Crystals of space group I4/mmm: elastic constant C44 and formation energy

For 16 crystals of space group I4/mmm, the elastic constant C44 and formation energy were calculated in UPET at the PET-OMat-S level and are listed in the table.

```
crystal       C44 (GPa)  formation energy (eV/atom)
Co2Rh2Ru          166.3                      0.0545
HfTa2C3           158.6                     -0.7828
Hf2VC3            154.3                     -0.7101
Zn2AlCo3          126.4                     -0.1839
Cu2Ir             106.5                      0.1446
GdV2Ge2            85.6                     -0.5313
Mg2Ni4RhRuC2       75.2                     -0.1795
Al2Pt              75.0                     -0.7118
Nb2CrN3            69.4                     -0.7683
NiMo2              40.1                      0.2099
CuAg3              35.9                      0.0744
ScFe5Sn2C2         35.0                      0.0042
TaNbGe             27.1                     -0.3023
BaLi2Se2           16.2                     -1.5490
Cs5Sr2Bi3           6.2                     -0.5134
SrIn2Si2            1.7                     -0.0881
```

Of all entries, NiMo2 reaches the highest formation energy with 0.2099 eV/atom, while BaLi2Se2 stays at -1.5490 eV/atom, the lowest value listed. The elastic constant C44 varies without a clear pattern when the crystals are ordered by formation energy.